## Crystals that contain arsenic: isotopically pure lattice thermal conductivity at 300 K and volume per atom

The table lists isotopically pure lattice thermal conductivity at 300 K and volume per atom for 10 crystals that contain arsenic. All values were calculated with PET-OMAD-S+D3(BJ) in UPET 0.3.1.

| crystal | structure | lattice thermal conductivity at 300 K, single isotopes (W/(m K)) | volume per atom (Å³) |
|---|---|---|---|
| Al2GaSb2As | I-4m2 | 21 | 25.88 |
| AlGaIn2As4 | R3m | 13 | 24.72 |
| MgGeAs2 | I-42d | 6 | 23.84 |
| Al2InAs3 | I-4m2 | 15 | 23.82 |
| AlAs | zinc blende | 67 | 22.25 |
| Al5GaAs6 | P-4m2 | 35 | 22.21 |
| Ga3AlAs4 | R3m | 28 | 22.07 |
| GaAs | zinc blende | 35 | 22.00 |
| Al2BAs3 | I-4m2 | 40 | 19.10 |
| B2SbAs | P-4m2 | 214 | 15.23 |

The isotopically pure lattice thermal conductivity at 300 K spans from 6 W/(m K) for MgGeAs2 to 214 W/(m K) for B2SbAs. Sorting by volume per atom roughly reverses the order by isotopically pure lattice thermal conductivity at 300 K. The crystals with a larger volume per atom mostly show a lower isotopically pure lattice thermal conductivity at 300 K. AlAs goes against this trend. Its volume per atom is larger than that of GaAs, 22.25 Å³ against 22.00 Å³. Yet its isotopically pure lattice thermal conductivity at 300 K is higher, 67 W/(m K) against 35 W/(m K). Al2GaSb2As and MgGeAs2 form another exception. Al2GaSb2As has the larger volume per atom, at 25.88 Å³ against 23.84 Å³. Yet its isotopically pure lattice thermal conductivity at 300 K is higher, at 21 W/(m K) against 6 W/(m K). A mean isotopically pure lattice thermal conductivity at 300 K of 31 W/(m K) holds for the 7 crystals that contain aluminium. The remaining ones average 85 W/(m K).